## Maximum zone-centre phonon frequency without LO shift, minimum optical phonon frequency and mean nearest-neighbour distance for a set of crystals of three elements

For 19 crystals of three elements, the maximum zone-centre phonon frequency without LO shift, minimum optical phonon frequency and mean nearest-neighbour distance were calculated with PBEsol using VASP 6.6.1. The results are given below.

| crystal | max. phonon at Γ, no LO shift (cm⁻¹) | min. optical phonon at Γ (cm⁻¹) | mean nearest-neighbour distance (Å) |
|---|---|---|---|
| WTeO6 (P4mm) | 994 | −105.9 | 1.87 |
| PbSnS2 (P4/mmm) | 144 | −79.4 | 2.91 |
| AlCu2Se2 (I4/mmm) | 207 | −75.2 | 2.59 |
| Zn5Te4Se (R3m) | 221 | 29.2 | 2.57 |
| BaSrBi6 (P4/mmm) | 118 | 30.9 | 3.53 |
| ZrHf3O8 (P-4m2) | 669 | 38.8 | 2.06 |
| Y2ScN3 (Immm) | 528 | 41.5 | 2.33 |
| TiSeS (I2_12_12_1) | 420 | 52.6 | 2.30 |
| AlBiO3 (P6_3/mmc) | 810 | 55.6 | 1.97 |
| GaSb3P4 (Cm) | 301 | 65.6 | 2.55 |
| Hf3TiO8 (I-42m) | 737 | 68.9 | 1.97 |
| Mg4Ta2O9 (P-3c1) | 804 | 74.6 | 1.97 |
| MgCd3O4 (Pmmm) | 478 | 75.5 | 2.25 |
| Lu2MgAl (Heusler) | 246 | 106.4 | 3.08 |
| SiPbO4 (I-4) | 891 | 118.0 | 1.71 |
| NbTlPt (half-Heusler) | 181 | 149.2 | 2.71 |
| AlB4N5 (R3m) | 1246 | 173.5 | 1.57 |
| LiBC (P6_3/mmc) | 1181 | 178.6 | 1.84 |
| VMoC (R3m) | 697 | 209.9 | 2.04 |

As a rule, though with exceptions, the crystals with a larger mean nearest-neighbour distance have a lower maximum zone-centre phonon frequency without LO shift. The tendency does not hold for Lu2MgAl and AlCu2Se2. The mean nearest-neighbour distance of Lu2MgAl is larger, 3.08 Å against 2.59 Å, but its maximum zone-centre phonon frequency without LO shift, 246 cm⁻¹, is higher than that of AlCu2Se2, 207 cm⁻¹. Of the crystals listed, BaSrBi6 has the largest mean nearest-neighbour distance (3.53 Å) and AlB4N5 the smallest mean nearest-neighbour distance (1.57 Å). Phonon frequencies listed with a negative sign are imaginary. A structure that has such a mode is not stable in the form considered here.